Calculated volume per atom and density of crystals that contain silver

For 11 crystals that contain silver, the volume per atom and density were calculated with mBEEF using VASP 6.6.1, and the results are given below.

| crystal | structure | volume per atom (Å³) | density (g/cm³) |
|---|---|---|---|
| AgPt | Pmmn | 15.835 | 15.88 |
| Cd2Ag3BiO6 | C2/m | 16.140 | 7.32 |
| GaAgO2 | R-3m | 12.162 | 7.15 |
| InAgO2 | R-3m | 15.009 | 7.04 |
| GaAgHg2Te4 | I-42m | 32.590 | 6.94 |
| AlCd2AgO4 | I-42m | 14.704 | 5.98 |
| MnAlCdAgO4 | I-4 | 13.830 | 5.50 |
| ScAgO2 | R-3m | 14.131 | 5.43 |
| Al2CuAgTe4 | I-4 | 28.701 | 5.32 |
| Mn2AlAgO4 | I-42m | 13.112 | 4.89 |
| Al5Ag | Pmmm | 16.095 | 4.17 |

Of all entries, GaAgHg2Te4 has the largest volume per atom (32.590 Å³) and GaAgO2 the smallest (12.162 Å³). No clear connection between the volume per atom and the density appears in these data. All densities here are computed as mean atomic mass over volume per atom. Mass is taken in u, volume in Å³, and the result is multiplied by 1.6605 to give g/cm³. Of the crystals, 7 contain oxygen. Their mean volume per atom is 14.155 Å³, compared with 23.305 Å³ for the remainder.